# Calculated Debye temperature, shear modulus and density of states near the Fermi level for crystals of two elements

Each row is one of 7 crystals of two elements. The columns give the Debye temperature, shear modulus and density of states near the Fermi level. These are calculated values (r2SCAN, GPAW).

| crystal | elastic Debye temperature (K) | shear modulus (GPa) | DOS within 0.2 eV of the Fermi level (states/eV per atom) |
|---|---|---|---|
| CuSe (zinc blende) | 174.1 | 12 | 0.793 |
| LaTe (CsCl type) | 209.2 | 28 | 0.986 |
| AlPt (R-3m) | 302.1 | 61 | 0.250 |
| WMo (CsCl type) | 412.7 | 143 | 0.469 |
| AlNi (P4/mmm) | 539.9 | 82 | 0.405 |
| WC (WC type) | 656.9 | 297 | 0.131 |
| MoB3 (R-3m) | 987.6 | 232 | 0.114 |

As a rule, a higher Debye temperature comes with a higher shear modulus. There may be exceptions. Take AlNi and WMo. The Debye temperature of AlNi is higher (539.9 K vs. 412.7 K), but its shear modulus is lower (82 GPa vs. 143 GPa). This goes against the trend. The Debye temperature is highest for MoB3 (987.6 K) and lowest for CuSe (174.1 K).